### Table of minimum direct gap and elastic constant C13 for crystals that contain sulfur

The values below were calculated, not measured. They cover minimum direct gap and elastic constant C13 for 19 crystals that contain sulfur and were obtained with LDA in CP2K 2026.2.

| crystal | structure | minimum direct gap (eV) | C13 (GPa) |
|---|---|---|---|
| In4TeSe2S | P3m1 | 0.175 | 15 |
| Ge2SnS3 | P3m1 | 0.267 | 38 |
| Ga4TeSeS2 | P3m1 | 0.284 | 14 |
| Pb2TeS | R-3m | 0.286 | 43 |
| ZnHgS2 | P6_3mc | 0.321 | 54 |
| In2SeS | R3m | 0.356 | 17 |
| LaSc2S4I | P4/mmm | 0.428 | 38 |
| ScBiTe2S | R3m | 0.498 | 31 |
| InS | P6_3/mmc | 0.681 | 17 |
| CaHgSO | P6_3mc | 0.691 | 56 |
| CrMoS4 | P-6m2 | 0.758 | 16 |
| Zr2SeS3 | P3m1 | 0.893 | 11 |
| CdS | wurtzite | 0.928 | 47 |
| CdZnS2 | P3m1 | 1.198 | 50 |
| MgCdSeS | R3m | 1.427 | 39 |
| GaS | P6_3/mmc | 1.569 | 12 |
| MoS2 | P6_3/mmc | 1.776 | 15 |
| Al2SeS | P-3m1 | 2.253 | 11 |
| Mg3SeS2 | I-4m2 | 2.653 | 48 |

No clear relation between elastic constant C13 and minimum direct gap was found in this table. Averaged over the 3 crystals that contain cadmium, the elastic constant C13 was 45 GPa. For the rest it was 27 GPa. These results say nothing about whether each crystal can be made. Some of them exist only on paper.